Maximum atomic spin moment and gap between filled and empty levels for a set of arsenic-doped crystals

Below are maximum atomic spin moment and gap between filled and empty levels of 6 arsenic-doped crystals, calculated with PBEsol using SIESTA 5.4.2. The crystal structures were relaxed beforehand with r2SCAN.

| crystal | crystal structure | defect | max. spin moment of an atom (μB) | gap between filled and empty levels (eV) |
|---|---|---|---|---|
| MnCN2 | R-3m | As-doped, cell of 32 atoms | 4.468 | 0.61 |
| Zn3Al2S6 | R3 | As-doped, cell of 33 atoms | 0.649 | 0.63 |
| ZnS | P6_3mc | As-doped, cell of 32 atoms | 0.568 | 0.00 |
| HgS | P3_221 | As-doped, cell of 24 atoms | 0.552 | 0.11 |
| GaSe | – | As-doped, sheet, cell of 36 atoms | 0.417 | 0.08 |
| Al2Se3 | R3 | As-doped, cell of 40 atoms | 0.111 | 0.00 |

As a rule, the entries with a larger maximum atomic spin moment are also those with a larger gap between filled and empty levels. Compare As-doped ZnS with As-doped GaSe. As-doped ZnS has the larger maximum atomic spin moment, 0.568 μB against 0.417 μB, and still its gap between filled and empty levels of 0.00 eV is smaller than the 0.08 eV of As-doped GaSe.